Films that contain tantalum: surface energy and mean nearest-neighbour distance

Below are the surface energy and mean nearest-neighbour distance of 9 films that contain tantalum. All values were calculated with PET-MAD-S 1.6 using UPET.

```
crystal        crystal structure    film  surface energy (J/m²)  mean nearest-neighbour distance (Å)
TaB(001)                    Cmcm   9.4 Å                   3.68                                2.082
TaC(110)               rock salt   9.4 Å                   3.56                                2.163
TaW(100)                    Cmmm   9.6 Å                   3.51                                2.701
TaMoN(101)                P4/nmm  11.4 Å                   3.37                                2.134
Ta2WMo2(100)                C2/m  13.1 Å                   3.01                                2.660
TaMoCN(11-20)               P3m1   7.3 Å                   2.56                                2.069
TaNb(010)                   Cmmm   4.6 Å                   2.40                                2.709
TaReSi4(100)                C2/m  11.9 Å                   1.72                                2.557
TaGaO4(110)             I4_1/amd   9.1 Å                   1.21                                1.863
```

The mean nearest-neighbour distance and the surface energy don't seem to be connected in any clear way here. TaB(001) and TaMoCN(11-20) have almost the same mean nearest-neighbour distance (2.082 Å and 2.069 Å), but their surface energy differs clearly, 3.68 J/m² against 2.56 J/m².